**Density of states near the Fermi level and maximum atomic spin moment of point defects in crystals that contain cobalt**

Unnamed-code calculations with r2SCAN gave the density of states near the Fermi level and maximum atomic spin moment of the 10 point defects in crystals that contain cobalt set out in the table.

```json
[
  {"crystal": "GaFe3Co4", "crystal structure": "P4/mmm", "defect": "Ga-on-Fe antisite (site 3 of 3), cell of 32 atoms", "DOS within 0.4 eV of the Fermi level (states/eV per atom)": 0.303, "max. spin moment of an atom (μB)": 3.05},
  {"crystal": "Ta4Co2N", "crystal structure": "Fd-3m", "defect": "B interstitial, cell of 29 atoms", "DOS within 0.4 eV of the Fermi level (states/eV per atom)": 0.678, "max. spin moment of an atom (μB)": 1.28},
  {"crystal": "Al2CoAg", "crystal structure": "P4/mmm", "defect": "Zn-doped, cell of 32 atoms", "DOS within 0.4 eV of the Fermi level (states/eV per atom)": 0.277, "max. spin moment of an atom (μB)": 0.76},
  {"crystal": "Co3Rh", "crystal structure": "Cu3Au type", "defect": "Nb-doped, cell of 32 atoms", "DOS within 0.4 eV of the Fermi level (states/eV per atom)": 0.842, "max. spin moment of an atom (μB)": 2.08},
  {"crystal": "FeCo3", "crystal structure": "P4/mmm", "defect": "Ru-doped, cell of 32 atoms", "DOS within 0.4 eV of the Fermi level (states/eV per atom)": 0.726, "max. spin moment of an atom (μB)": 2.92},
  {"crystal": "TiAlCo2", "crystal structure": "Heusler", "defect": "Sn-doped, cell of 32 atoms", "DOS within 0.4 eV of the Fermi level (states/eV per atom)": 0.332, "max. spin moment of an atom (μB)": 0.99},
  {"crystal": "Al3Co", "crystal structure": "P4/mmm", "defect": "Mn-doped, cell of 32 atoms", "DOS within 0.4 eV of the Fermi level (states/eV per atom)": 0.432, "max. spin moment of an atom (μB)": 2.85},
  {"crystal": "Co", "crystal structure": "fcc", "defect": "far pair of Pb dopants, cell of 27 atoms", "DOS within 0.4 eV of the Fermi level (states/eV per atom)": 0.852, "max. spin moment of an atom (μB)": 1.97},
  {"crystal": "VAlCo2", "crystal structure": "Heusler", "defect": "Co vacancy, cell of 31 atoms", "DOS within 0.4 eV of the Fermi level (states/eV per atom)": 0.432, "max. spin moment of an atom (μB)": 1.22},
  {"crystal": "Co2Si", "crystal structure": "Pnma", "defect": "Fe-doped, cell of 24 atoms", "DOS within 0.4 eV of the Fermi level (states/eV per atom)": 0.637, "max. spin moment of an atom (μB)": 2.35}
]
```

For maximum atomic spin moment, the extremes are the Ga-on-Fe antisite in GaFe3Co4 at 3.05 μB and Zn-doped Al2CoAg at 0.76 μB, the former being the largest and the latter the smallest in the set. Density of states near the Fermi level and maximum atomic spin moment do not appear to be connected in any clear way across these crystals. Splitting the table, the 4 crystals that contain aluminium average 1.46 μB in maximum atomic spin moment, and the rest average 2.27 μB.